Calculated electron mean free path at 300 K and bulk modulus of crystals that contain tungsten

The table lists the electron mean free path at 300 K and bulk modulus of 13 crystals that contain tungsten, calculated with PBEsol in the unnamed code.

```
crystal   structure  electron mean free path at 300 K (nm)  bulk modulus (GPa)
TaAl5CuW     P4/mmm                                      4                 153
HfTiWSi6         P2                                     15                 175
NbAlWC        P-6m2                                      8                 206
Ti3W3Si4       Amm2                                      3                 211
Nb3W         P4/mmm                                      6                 213
WMoSi4         Cmmm                                     40                 226
VWPC            R3m                                      4                 243
NbWC         Pmn2_1                                      6                 302
WMoC           P3m1                                      7                 313
W2C           P-31m                                      3                 358
VW2MoC4        Pmm2                                      7                 367
VWN2          P-6m2                                      7                 376
TaW2CN2        Amm2                                      5                 386
```

In this table, bulk modulus and electron mean free path at 300 K show no clear relation.

Not all of these crystals need be makeable: such calculations do not show this, and some exist only on paper.